This table collects calculated density of states near the Fermi level and lattice parameter c for 6 crystals with the hcp structure, obtained with vdW-DF2 as implemented in SIESTA.

| crystal | DOS within 0.2 eV of the Fermi level (states/eV per atom) | c (Å) |
|---|---|---|
| Zr | 1.07 | 5.266 |
| Sc | 2.09 | 5.206 |
| Mg | 0.39 | 5.180 |
| Hf | 0.84 | 5.128 |
| Li | 0.49 | 4.951 |
| Ti | 1.16 | 4.721 |

At 2.09 states/eV per atom, the density of states near the Fermi level of Sc is the highest in the table, while Mg has the lowest, 0.39 states/eV per atom. The density of states near the Fermi level and the lattice parameter c show no clear relation in this table.